Calculated values of lattice parameter c and elastic constant C11 for crystals of space group P4/mmm that contain fluorine

For 8 crystals of space group P4/mmm that contain fluorine, the lattice parameter c and elastic constant C11 were calculated with r2SCAN, using VASP, and are given in the following table. The mean atomic mass is determined by the formula alone and requires no calculation.

<table>
<tr><th>crystal</th><th>mean atomic mass (u)</th><th>c (Å)</th><th>C11 (GPa)</th></tr>
<tr><td>HfSF2</td><td>62</td><td>4.82</td><td>264.05</td></tr>
<tr><td>TiSF2</td><td>29</td><td>4.62</td><td>253.81</td></tr>
<tr><td>ZrSF2</td><td>40</td><td>4.88</td><td>238.22</td></tr>
<tr><td>SnSF2</td><td>47</td><td>4.74</td><td>199.32</td></tr>
<tr><td>CuGePF</td><td>47</td><td>4.44</td><td>137.13</td></tr>
<tr><td>CuSnPF</td><td>58</td><td>4.49</td><td>112.10</td></tr>
<tr><td>CuPbPF</td><td>80</td><td>4.58</td><td>83.57</td></tr>
<tr><td>CsGeI2F</td><td>96</td><td>4.36</td><td>53.92</td></tr>
</table>

A larger lattice parameter c goes, as a rule, with a higher elastic constant C11. An exception is CuPbPF compared with CuGePF. Although CuPbPF has the larger lattice parameter c, 4.58 Å against 4.44 Å, its elastic constant C11 of 83.57 GPa is lower than the 137.13 GPa of CuGePF. The elastic constant C11 in the series TiSF2 253.81 GPa, ZrSF2 238.22 GPa, HfSF2 264.05 GPa, whose members differ only by one element descending its group, does not vary monotonically. With respect to the elastic constant C11, the extremes are HfSF2 at 264.05 GPa and CsGeI2F at 53.92 GPa.